## Crystals that contain aluminium, mean nearest-neighbour distance and band gap

I ran PBE+D3 calculations in GPAW on 10 crystals that contain aluminium to get their mean nearest-neighbour distance and band gap. The table gives the results. Measured band gaps are usually larger than those calculated with PBE+D3. Keep in mind that calculations of this kind do not establish that the crystals can be made. Some exist only on paper.

```
crystal	structure	mean nearest-neighbour distance (Å)	band gap (eV)
SrAl3Ga	Cmme	2.788	0.0
SrAl3Ga	F222	2.788	0.0
AlGaIn2As4	Pmm2	2.527	0.2
AlGaIn2N4	P-42m	1.990	0.8
Al3InAs4	P-43m	2.496	1.3
Al2GaP3	Imm2	2.374	1.6
Ga3AlN4	P-43m	1.932	2.2
Li3Al2GaO6	C2/m	1.884	2.4
AlN	zinc blende	1.901	3.3
K2NaAlF6	Fm-3m	2.099	6.9
```

Crystals with a larger band gap mostly have a smaller mean nearest-neighbour distance, though not without exceptions. Al2GaP3 does not fit this: its band gap is larger than that of AlGaIn2N4 (1.6 eV against 0.8 eV), yet its mean nearest-neighbour distance is larger (2.374 Å against 1.990 Å). K2NaAlF6 and Ga3AlN4 are another exception: K2NaAlF6 has the larger band gap (6.9 eV against 2.2 eV), yet its mean nearest-neighbour distance is larger (2.099 Å against 1.932 Å).